The table lists the volume per atom, density and minimum direct gap of 10 crystals that contain selenium, calculated with HSE06+D3(BJ) in the unnamed code. No calculation is involved in the mean atomic mass, which follows from the composition given by the formula.

| crystal | volume per atom (Å³) | mean atomic mass (u) | density (g/cm³) | minimum direct gap (eV) |
|---|---|---|---|---|
| PdSe2 (Fd-3m) | 21.56 | 88 | 6.787 | 0.9 |
| In2Se3 (Cmc2_1) | 26.00 | 93 | 5.961 | 1.6 |
| Zn2SiGeSe6 (R3) | 20.67 | 71 | 5.665 | 1.1 |
| Ga4Te3Se (Pm) | 27.49 | 93 | 5.592 | 1.0 |
| La2SeCl2F2 (R-3m) | 21.73 | 67 | 5.082 | 3.7 |
| Sn3SeS5 (R3) | 22.27 | 66 | 4.934 | 2.2 |
| HSeC2 (C2/c) | 14.72 | 26 | 2.933 | 1.7 |
| H6Se4C13 (P-1) | 13.37 | 21 | 2.581 | 2.5 |
| SeCO (R3m) | 23.28 | 36 | 2.544 | 5.3 |
| SeC2S2N2 (Pnma) | 19.15 | 28 | 2.418 | 3.6 |

Crystals with a higher density tend to have a smaller minimum direct gap. Compare In2Se3 (density 5.961 g/cm³, minimum direct gap 1.6 eV) with Ga4Te3Se (density 5.592 g/cm³, minimum direct gap 1.0 eV). The density is higher for In2Se3, but the minimum direct gap is larger, contrary to the tendency.